Values of effective electron mass, band gap and lattice parameter a calculated for crystals of space group P-62m that contain nitrogen

The table lists the effective electron mass, band gap and lattice parameter a of 7 crystals of space group P-62m that contain nitrogen, calculated with r2SCAN+rVV10 in VASP 6.6.1.

| crystal | electron mass (mₑ) | band gap (eV) | a (Å) |
|---|---|---|---|
| AlGa2B3As3N3 | 0.275 | 0.8 | 5.665 |
| B6P5N | 0.216 | 0.6 | 5.357 |
| InBN2 | 0.280 | 1.3 | 5.251 |
| GaB5N6 | 0.978 | 4.0 | 4.537 |
| Sc5GaN6 | 0.483 | 1.2 | 6.335 |
| GaBN2 | 0.396 | 2.8 | 4.928 |
| Ga5BN6 | 0.268 | 2.2 | 5.353 |

The lattice parameter a broadly decreases as the band gap increases across the table. One departure from this trend concerns Sc5GaN6 and B6P5N. Although the band gap of Sc5GaN6 is larger (1.2 eV versus 0.6 eV), its lattice parameter a is larger (6.335 Å versus 5.357 Å).